Below are 9 point defects in crystals that contain phosphorus. We calculated their outward shift of the neighbours and maximum shift of a host atom with PET-MAD-S 1.6+D3(BJ), using UPET.

\begin{tabular}{lrrrr}
\hline
crystal & crystal structure & defect & mean outward shift of neighbours (Å) & max. shift of a host atom (Å) \\
\hline
AlGa3Sb2P2 & Cm & Al vacancy, cell of 31 atoms & -0.183 & 0.43 \\
Al4SbAs2P & P-42m & As vacancy, cell of 63 atoms & -0.340 & 0.57 \\
AlGa7As6P2 & R3 & Al-on-Ga antisite (site 2 of 3), cell of 32 atoms & -0.001 & 0.02 \\
GaP & R-3m & P-on-Ga antisite, cell of 28 atoms & -0.032 & 0.07 \\
Al2GaAsP2 & P3m1 & P-on-As antisite, cell of 24 atoms & -0.049 & 0.06 \\
Ga2In4As3P3 & Cm & As-on-P antisite (site 3 of 3), cell of 24 atoms & 0.051 & 0.06 \\
NbP & I4\_1md & Nb vacancy, cell of 35 atoms & -0.056 & 0.08 \\
In2AsP & Pmm2 & As vacancy, +1\% biaxial strain in the (100) plane, cell of 31 atoms & -0.372 & 0.51 \\
GaIn3P4 & Cm & Ga-on-P antisite (site 2 of 4), cell of 32 atoms & 0.031 & 0.08 \\
\hline
\end{tabular}

Of all crystals in the table, the As-on-P antisite in Ga2In4As3P3 has the largest outward shift of the neighbours (0.051 Å). The As vacancy in In2AsP has the smallest outward shift of the neighbours (-0.372 Å). As a rule, a larger maximum shift of a host atom comes with a smaller outward shift of the neighbours. There may be exceptions. Not all crystals follow it. The Ga-on-P antisite in GaIn3P4 has a larger maximum shift of a host atom than the P-on-As antisite in Al2GaAsP2, 0.08 Å versus 0.06 Å. Its outward shift of the neighbours, however, is larger: 0.031 Å versus -0.049 Å. The mean outward shift of the neighbours is -0.030 Å for the 6 crystals that contain gallium. It is -0.256 Å for the remaining crystals.